# Worked example with films with (10-10) faces: minimum direct gap, ionisation energy, surface energy relative to the bulk and H2 and electron affinity

Here we look at 7 films with (10-10) faces. For each one, the table gives the minimum direct gap, ionisation energy, surface energy relative to the bulk and H2 and electron affinity as calculated with PBEsol using GPAW.

<table>
<tr><th>crystal</th><th>crystal structure</th><th>film</th><th>minimum direct gap (eV)</th><th>ionisation energy (eV)</th><th>surface energy against bulk and H2 (J/m²)</th><th>electron affinity (eV)</th></tr>
<tr><td>SiC(10-10)</td><td>P6_3mc</td><td>5.3 Å, H-capped</td><td>3.0</td><td>5.083</td><td>-0.02</td><td>2.0</td></tr>
<tr><td>C(10-10)</td><td>P6_3/mmc</td><td>6.5 Å, H-capped</td><td>2.3</td><td>3.213</td><td>-0.65</td><td>0.9</td></tr>
<tr><td>SnC(10-10)</td><td>P6_3mc</td><td>9.2 Å, H-capped</td><td>1.7</td><td>4.493</td><td>-0.17</td><td>2.8</td></tr>
<tr><td>SiSn(10-10)</td><td>P-3m1</td><td>3.7 Å, H-capped</td><td>1.6</td><td>4.870</td><td>0.25</td><td>3.4</td></tr>
<tr><td>Ge(10-10)</td><td>R-3</td><td>6.4 Å, H-capped</td><td>1.0</td><td>4.796</td><td>0.41</td><td>3.9</td></tr>
<tr><td>SiGe(10-10)</td><td>P6_3mc</td><td>13.6 Å, H-capped</td><td>0.5</td><td>4.331</td><td>0.24</td><td>3.8</td></tr>
<tr><td>GeSn(10-10)</td><td>P-3m1</td><td>3.7 Å, H-capped</td><td>0.4</td><td>4.461</td><td>0.29</td><td>4.0</td></tr>
</table>

Next, compare minimum direct gap and electron affinity. In this table, a larger minimum direct gap usually goes along with a smaller electron affinity. Looking closely, SiC(10-10) and C(10-10) do not fit the pattern. The minimum direct gap is 3.0 eV for SiC(10-10) and 2.3 eV for C(10-10), while the electron affinity is 2.0 eV for SiC(10-10) and 0.9 eV for C(10-10), so the electron affinity of SiC(10-10) is larger. A quick scan shows that the minimum direct gap ranges from 0.4 eV for GeSn(10-10) up to 3.0 eV for SiC(10-10).